Maximum zone-centre phonon frequency without LO shift, minimum optical phonon frequency, effective hole mass and Young's modulus of crystals of three elements

We calculated the maximum zone-centre phonon frequency without LO shift, minimum optical phonon frequency, effective hole mass and Young's modulus of 15 crystals of three elements at the HSE06 level with VASP. The values are listed in the table below.

| crystal | max. phonon at Γ, no LO shift (cm⁻¹) | min. optical phonon at Γ (cm⁻¹) | hole mass (mₑ) | Young's modulus (GPa) |
|---|---|---|---|---|
| CsZnSb (P-6m2) | 197 | 53.1 | 0.15 | 42.03 |
| AlAgTe2 (P-4m2) | 347 | 46.2 | 0.31 | 46.63 |
| CsZnAs (P-6m2) | 231 | 60.3 | 0.20 | 53.89 |
| NaBeBi (P6_3/mmc) | 498 | 36.6 | 0.19 | 55.06 |
| CsZnP (P-6m2) | 305 | 65.4 | 0.27 | 59.71 |
| ScInS2 (R-3m) | 321 | 46.2 | 0.29 | 73.13 |
| NbRuBi (half-Heusler) | 218 | 167.0 | 0.59 | 161.61 |
| TiIrSb (half-Heusler) | 237 | 199.7 | 0.52 | 201.84 |
| ZrIrSb (half-Heusler) | 208 | 176.1 | 0.34 | 213.87 |
| NbRuAs (half-Heusler) | 256 | 209.2 | 0.56 | 217.59 |
| HfIrSb (half-Heusler) | 182 | 166.7 | 0.30 | 219.77 |
| NbRuP (half-Heusler) | 297 | 254.2 | 0.56 | 227.20 |
| TaIrSn (half-Heusler) | 202 | 162.5 | 0.64 | 234.76 |
| TaIrGe (half-Heusler) | 215 | 184.3 | 0.61 | 244.58 |
| TaIrSi (half-Heusler) | 299 | 204.8 | 0.64 | 266.17 |

There is a broad tendency for the Young's modulus to increase with the effective hole mass: entries with a larger effective hole mass mostly show a higher Young's modulus. The trend does not hold for NbRuBi and HfIrSb. The effective hole mass is larger for NbRuBi (0.59 mₑ) than for HfIrSb (0.30 mₑ), but the Young's modulus of NbRuBi, 161.61 GPa, is lower than the 219.77 GPa of HfIrSb. Another such case involves AlAgTe2 and CsZnP. Here AlAgTe2 has the larger effective hole mass (0.31 mₑ versus 0.27 mₑ), whereas its Young's modulus (46.63 GPa) is lower than that of CsZnP (59.71 GPa).